The table lists the density, formation energy and volume per atom of 17 crystals of three elements, calculated with PBEsol in VASP 6.6.1. The mean atomic mass is taken from the formula, not from any calculation.

```
crystal,structure,mean atomic mass (u),density (g/cm³),formation energy (eV/atom),volume per atom (Å³)
InBiO3,Cm,74.4,7.74,-1.41,15.946
Sn3Se2S,I4/mmm,91.0,5.92,-0.44,25.542
BiOF,Pbcm,81.3,9.26,-1.88,14.585
Cd5HgTe6,P-3m1,127.4,7.81,-0.22,27.081
ZrNb3N4,Pm-3m,53.2,8.19,-1.39,10.800
Mg3Hf2O7,Cmc2_1,45.2,6.72,-3.16,11.152
Co2NiSi6,Cmcm,38.3,5.06,-0.57,12.594
Cu3AgRu4,R-3m,87.8,11.09,0.39,13.152
Ti4HF7,P-43m,27.1,4.20,-2.36,10.735
NbW2Mo,C2/m,139.1,14.46,-0.07,15.980
AuPO2,R-3m,65.0,8.40,-0.37,12.849
Al7Ni5Pt2,P2/m,62.3,8.28,-0.76,12.492
MoSnS5,Pmn2_1,53.6,3.29,-0.15,27.010
Ga8AsP7,R3,53.1,4.73,-0.25,18.639
SrRuO3,P6_3/mmc,47.3,6.45,-1.90,12.188
Cr4AlS8,F-43m,37.8,4.07,-0.83,15.437
Li2MnN2,P-3m1,19.4,3.91,-0.54,8.224
```

The volume per atom mostly follows the mean atomic mass, being larger in crystals whose mean atomic mass is higher. Against this, ZrNb3N4 has a higher mean atomic mass than Cr4AlS8 (53.2 u against 37.8 u) but a smaller volume per atom (10.800 Å³ against 15.437 Å³). The same reversal holds for Cu3AgRu4 relative to MoSnS5: a higher mean atomic mass (87.8 u against 53.6 u) together with a smaller volume per atom (13.152 Å³ against 27.010 Å³).